# Electron affinity, ionisation energy and band gap of films that contain gallium

The table lists electron affinity, ionisation energy and band gap for 9 films that contain gallium. All values were calculated with HSE06@PBE in GPAW 26.7.0. Before these calculations, the crystal structures had been relaxed with another method, PBE.

| crystal | crystal structure | film | electron affinity (eV) | ionisation energy (eV) | band gap (eV) |
|---|---|---|---|---|---|
| AlGaSbAs(010) | Cm | 10.5 Å | 3.8 | 5.16 | 1.34 |
| Ga6AsP5(100) | C2 | 11.8 Å | 3.9 | 5.66 | 1.74 |
| GaInP2(11-20) | R3m | 6.1 Å | 4.5 | 5.71 | 1.21 |
| GaInN2(010) | Pmc2_1 | 11.8 Å | 4.6 | 5.86 | 1.28 |
| GaAlP2(11-20) | R3m | 7.8 Å | 4.0 | 6.02 | 2.06 |
| Al3Ga2As3P2(100) | Imm2 | 4.0 Å | 3.5 | 6.07 | 2.61 |
| GaAlN2(010) | Cm | 7.9 Å | 3.3 | 6.59 | 3.32 |
| Ga2O3(0001) | – | 9 Å, Ga at the surface | 3.9 | 8.17 | 4.31 |
| AlGaO3(100) | C2/m | 17.7 Å | 3.4 | 8.20 | 4.76 |

- At the top of the range is AlGaO3(100), with the highest ionisation energy: 8.20 eV. At the bottom is AlGaSbAs(010), with 5.16 eV.
- Ionisation energy and band gap tend to move together. Where the ionisation energy is higher, the band gap is mostly larger.
- Take GaInP2(11-20) and AlGaSbAs(010). GaInP2(11-20) has the higher ionisation energy, 5.71 eV against 5.16 eV. But its band gap is smaller, 1.21 eV against 1.34 eV.